Volume per atom and density in crystals of space group P3m1 that contain antimony, calculated values

For 7 crystals of space group P3m1 that contain antimony, the table gives the volume per atom and density as calculated with PBE+D3(BJ) using VASP.

```
crystal     volume per atom (Å³)  density (g/cm³)
Bi2SbSe3                    28.3             7.58
CuSbPI                      23.2             6.13
Sc3B5Sb8                    19.7             6.12
CuSbPBr                     21.5             5.71
NbSbAs2Cl2                  22.5             5.35
CuSbPCl                     20.4             5.12
GaSbAs2                     27.8             5.10
```

Sorting the table by density leaves the volume per atom without a clear pattern. Density is the mean atomic mass divided by the volume per atom. With the mass in u and the volume in Å³, multiplying by 1.6605 gives g/cm³. The density hardly separates CuSbPCl from GaSbAs2 (5.12 g/cm³ against 5.10 g/cm³), while the volume per atom does (20.4 Å³ against 27.8 Å³).